Mean nearest-neighbour distance and density across a set of crystals that contain copper

We calculated the mean nearest-neighbour distance and density of 19 crystals that contain copper with SevenNet-0, running the calculations in SevenNet. The table gathers the results. The mean atomic mass in the table is not a result of the calculations. It follows directly from the chemical formula.

```
crystal       structure  mean nearest-neighbour distance (Å)  density (g/cm³)  mean atomic mass (u)
MgBe8CdCu2        P-4m2                                2.308             4.50                  28.0
Mn2CuO3          I4/mmm                                2.167             5.75                  36.9
CuO            P4_2/mmc                                1.954             5.95                  39.8
Ti3CrCu2S8         R-3m                                2.313             3.85                  41.4
NaLiCuW2O8           P1                                1.925             6.24                  45.3
Al4CuRu          P4/nmm                                2.507             4.49                  45.4
AlCoCu             P3m1                                2.507             6.71                  49.8
CoCu2SnS4         I-42m                                2.302             4.57                  54.1
CsCuF2             R-3m                                2.497             5.48                  58.6
Co3NiCu             R3m                                2.483             8.94                  59.8
Co3Cu2            P-3m1                                2.353             7.93                  60.8
Cu2IF              P3m1                                2.200             6.12                  68.2
CuWPb2O6          Fm-3m                                2.124             9.47                  75.8
Nb7Cu6             R-3m                                2.583             8.69                  79.4
Cu2TeSe           P-6m2                                2.622             7.40                  83.4
In2Cu            I4/mcm                                2.816             7.95                  97.7
Cu3Ag3Au2Sn4       P2/m                                2.761             9.93                 115.3
InCuAu         P6_3/mmc                                2.716            11.99                 125.1
Cu2Pt3            P-3m1                                2.539            15.26                 142.5
```

Of all the crystals listed, In2Cu has the largest mean nearest-neighbour distance and NaLiCuW2O8 the smallest mean nearest-neighbour distance, with 2.816 Å and 1.925 Å. Sort the rows by mean atomic mass and the mean nearest-neighbour distance mostly climbs along with it, so a higher mean atomic mass usually means a larger mean nearest-neighbour distance. CuWPb2O6 and Al4CuRu run against this tendency. CuWPb2O6 has the higher mean atomic mass of the two (75.8 u and 45.4 u), while its mean nearest-neighbour distance is smaller (2.124 Å and 2.507 Å). Cu2IF and AlCoCu break the trend as well: Cu2IF has the higher mean atomic mass (68.2 u against 49.8 u), yet its mean nearest-neighbour distance of 2.200 Å is smaller than the 2.507 Å of AlCoCu. A close match in mean atomic mass does not mean a close match in mean nearest-neighbour distance. With 45.3 u and 45.4 u, NaLiCuW2O8 and Al4CuRu are nearly equal in mean atomic mass, yet their mean nearest-neighbour distance is 1.925 Å and 2.507 Å.